Formation energy, density, volume per atom and density of states near the Fermi level for a set of crystals of space group P4/mmm

For 7 crystals of space group P4/mmm, we calculated the formation energy, density, volume per atom and density of states near the Fermi level with LDA as implemented in GPAW.

```json
[
  {"crystal": "Hf3TiN4", "formation energy (eV/atom)": -2.12, "density (g/cm³)": 12.365, "volume per atom (Å³)": 10.7, "DOS within 0.2 eV of the Fermi level (states/eV per atom)": 0.336},
  {"crystal": "WMoSi4", "formation energy (eV/atom)": -0.50, "density (g/cm³)": 8.268, "volume per atom (Å³)": 13.1, "DOS within 0.2 eV of the Fermi level (states/eV per atom)": 0.085},
  {"crystal": "Mn6NiIrN2", "formation energy (eV/atom)": -0.31, "density (g/cm³)": 10.329, "volume per atom (Å³)": 9.8, "DOS within 0.2 eV of the Fermi level (states/eV per atom)": 1.122},
  {"crystal": "GaCuSe2", "formation energy (eV/atom)": -0.27, "density (g/cm³)": 6.975, "volume per atom (Å³)": 17.3, "DOS within 0.2 eV of the Fermi level (states/eV per atom)": 0.386},
  {"crystal": "TiAl5Cu", "formation energy (eV/atom)": -0.24, "density (g/cm³)": 3.859, "volume per atom (Å³)": 15.1, "DOS within 0.2 eV of the Fermi level (states/eV per atom)": 0.593},
  {"crystal": "AuSe3", "formation energy (eV/atom)": 0.05, "density (g/cm³)": 8.636, "volume per atom (Å³)": 20.9, "DOS within 0.2 eV of the Fermi level (states/eV per atom)": 0.429},
  {"crystal": "NbV3", "formation energy (eV/atom)": 0.06, "density (g/cm³)": 7.426, "volume per atom (Å³)": 13.7, "DOS within 0.2 eV of the Fermi level (states/eV per atom)": 1.704}
]
```

On the whole, the density of states near the Fermi level and the formation energy rise together, with a higher density of states near the Fermi level mostly matching a higher formation energy. The tendency does not hold for Mn6NiIrN2 and AuSe3. Although Mn6NiIrN2 has a higher density of states near the Fermi level, 1.122 states/eV per atom compared with 0.429 states/eV per atom, its formation energy of −0.31 eV/atom is lower than the 0.05 eV/atom of AuSe3. The volumes from LDA are usually slightly smaller than measured. Consequently, the densities are slightly overestimated.